We consider 12 films that contain manganese. Their surface energy and maximum atomic spin moment were calculated at the PBE level with VASP 6.6.1 and are listed in the table.

\begin{tabular}{lrrrr}
\hline
crystal & crystal structure & film & surface energy (J/m²) & max. spin moment of an atom (μB) \\
\hline
MnPBr(100) & Pca2\_1 & 11.7 Å & -0.3 & 3.876 \\
MnCdTe2(10-10) & P-3m1 & 14.7 Å & 0.3 & 4.216 \\
NbMnO4(100) & I-4m2 & 7.9 Å & 0.4 & 3.661 \\
MnTe(11-20) & NiAs type & 6.3 Å & 0.5 & 3.967 \\
MnNi2Sn(110) & Heusler & 6.4 Å & 1.2 & 3.841 \\
LaMnSi2(001) & Cmcm & 4.0 Å & 1.4 & 3.226 \\
MnPt3(111) & Cu3Au type & 9.1 Å & 1.6 & 3.973 \\
Mn3Ge(0001) & P6\_3/mmc & 8.3 Å & 1.9 & 2.493 \\
NbMn(010) & Cmmm & 4.5 Å & 1.9 & 1.281 \\
Nb2MnSi6(001) & C222 & 13.1 Å & 1.9 & 0.689 \\
MnCoP(010) & Pnma & 3.4 Å & 2.1 & 3.157 \\
MnCo3(110) & Pmmm & 8.1 Å & 2.1 & 3.626 \\
\hline
\end{tabular}

A larger maximum atomic spin moment is mostly accompanied by a lower surface energy in this set, though not in every case. MnPt3(111) runs against this trend. Its maximum atomic spin moment is larger than that of NbMnO4(100) (3.973 μB against 3.661 μB), yet its surface energy is higher (1.6 J/m² against 0.4 J/m²).